For 6 films with (100) faces that contain ruthenium, the density of states near the Fermi level and net spin moment per atom given here were computed with r2SCAN, using VASP 6.6.1. Atomic positions and cells were taken from a prior relaxation with PBEsol.

```
crystal          crystal structure                     film  DOS within 0.2 eV of the Fermi level (states/eV per atom)  net moment per atom (μB)
CoRuSiGe(100)                 P2_1                    9.2 Å                                                       0.48                      0.10
Co5Ru(100)                    C2/m                    6.1 Å                                                       1.04                      1.67
Co2Ru(100)                       –   9 Å, Co at the surface                                                       1.17                      1.33
CoNi2Cu2Ru(100)                  –  12 Å, Ru at the surface                                                       0.74                      0.63
CoRuSi2(100)                  P2_1                    9.1 Å                                                       0.41                      0.07
Co3IrRu2(100)                    –   9 Å, Ir at the surface                                                       1.05                      1.10
```

Sorting the table by density of states near the Fermi level shows the net spin moment per atom changing in the same direction in most cases, if not in all. Not every pair follows it, however. For Co2Ru(100) the density of states near the Fermi level is 1.17 states/eV per atom and for Co5Ru(100) it is 1.04 states/eV per atom, so Co2Ru(100) has the higher density of states near the Fermi level, but its net spin moment per atom of 1.33 μB is smaller than the 1.67 μB found for Co5Ru(100).